Each row gives one of 7 crystals of three elements, with the maximum atomic spin moment and density calculated with PBEsol in Quantum ESPRESSO.

```
crystal      structure  max. spin moment of an atom (μB)  density (g/cm³)
AlCoIr2           P3m1                              1.25             14.9
Fe2CoPd           Cmmm                              2.75              9.5
Co4Ni3Cu         P-4m2                              1.72              9.4
MnFe2Co           Cmmm                              2.39              8.7
MnNiSb    half-Heusler                              3.54              7.9
Cr4CN3            Cmmm                              1.57              6.6
ZrVO4               Pc                              0.75              5.4
```

Sorting the table by density leaves the maximum atomic spin moment without a clear pattern.